For 16 crystals of space group P-3m1, the densities of states near the Fermi level were calculated with r2SCAN using VASP. The results are given in the table. All crystal structures were relaxed beforehand with PBEsol. The mean atomic mass is not a calculated result but follows directly from the chemical formula.

<table>
<tr><th>crystal</th><th>mean atomic mass (u)</th><th>DOS within 0.2 eV of the Fermi level (states/eV per atom)</th></tr>
<tr><td>MgHfCu2S4</td><td>57.3</td><td>0.425</td></tr>
<tr><td>AlCo</td><td>43.0</td><td>0.570</td></tr>
<tr><td>CuIr</td><td>127.9</td><td>0.763</td></tr>
<tr><td>NbPbC2</td><td>81.0</td><td>0.334</td></tr>
<tr><td>LuMn2Sb2</td><td>105.7</td><td>0.499</td></tr>
<tr><td>Fe3Co2Ni</td><td>57.3</td><td>1.132</td></tr>
<tr><td>Fe3Co2Pt</td><td>80.1</td><td>0.831</td></tr>
<tr><td>In3Sb2As</td><td>110.5</td><td>0.516</td></tr>
<tr><td>Ba2TiNbS6</td><td>60.8</td><td>0.098</td></tr>
<tr><td>Cs2SiPbO4</td><td>70.6</td><td>0.499</td></tr>
<tr><td>NiCu5</td><td>62.7</td><td>0.415</td></tr>
<tr><td>Ti2CrN3</td><td>31.6</td><td>0.405</td></tr>
<tr><td>Fe3Co2Pd</td><td>65.3</td><td>0.956</td></tr>
<tr><td>Al3Ni2</td><td>39.7</td><td>0.239</td></tr>
<tr><td>Mg2CdBi2</td><td>115.8</td><td>0.186</td></tr>
<tr><td>Hf2TaC3</td><td>95.7</td><td>0.208</td></tr>
</table>

Within this table, the mean atomic mass cannot be inferred from the density of states near the Fermi level. The two show no clear trend.